The table below lists the work function, density of states near the Fermi level and net spin moment per atom of 8 single layers, calculated with r2SCAN in the unnamed plane-wave code.

\begin{tabular}{lrrr}
\hline
crystal & work function (eV) & DOS within 0.2 eV of the Fermi level (states/eV per atom) & net moment per atom (μB) \\
\hline
MnPTe3 & 4.77 & 0.116 & 0.991 \\
CoPd5I2 & 4.68 & 0.824 & 0.463 \\
TiNbS4 & 6.36 & 0.200 & 0.167 \\
VSnS4 & 6.40 & 0.203 & 0.167 \\
CoPd5Cl2 & 5.89 & 0.728 & 0.590 \\
HfVS4 & 6.24 & 0.280 & 0.167 \\
CoPd5Br2 & 5.42 & 0.805 & 0.561 \\
ZrVS4 & 6.30 & 0.312 & 0.167 \\
\hline
\end{tabular}

As the net spin moment per atom becomes larger, the work function mostly becomes smaller, with some exceptions. Compare CoPd5Cl2 with CoPd5I2: CoPd5Cl2 has the larger net spin moment per atom (0.590 μB against 0.463 μB) but the larger work function (5.89 eV against 4.68 eV).